Each row gives one of 6 point defects in crystals that contain cobalt. The columns hold the density of states near the Fermi level and maximum atomic spin moment, as calculated with PBE in VASP.

| crystal | crystal structure | defect | DOS within 0.4 eV of the Fermi level (states/eV per atom) | max. spin moment of an atom (μB) |
|---|---|---|---|---|
| Al2CoNi | Heusler | Pd-doped, cell of 32 atoms | 0.550 | 0.6 |
| Ti4Co7Ge6 | Im-3m | Co-on-Ge antisite, cell of 34 atoms | 0.696 | 1.5 |
| Co | fcc | Au-doped, cell of 27 atoms | 1.109 | 1.7 |
| CoIrRu2 | P3m1 | 5.56% Au | 1.085 | 1.7 |
| Fe3Co5 | Pmm2 | 8.33% Ru | 0.973 | 2.7 |
| Mn2Co3Ni3 | P-4m2 | 16.7% Cu | 1.289 | 3.1 |

Crystals with a larger maximum atomic spin moment mostly have a higher density of states near the Fermi level as well. The tendency has exceptions. Fe3Co5 with 8.33% Ru has a larger maximum atomic spin moment than Au-doped Co, at 2.7 μB against 1.7 μB. Yet its density of states near the Fermi level is lower, at 0.973 states/eV per atom against 1.109 states/eV per atom.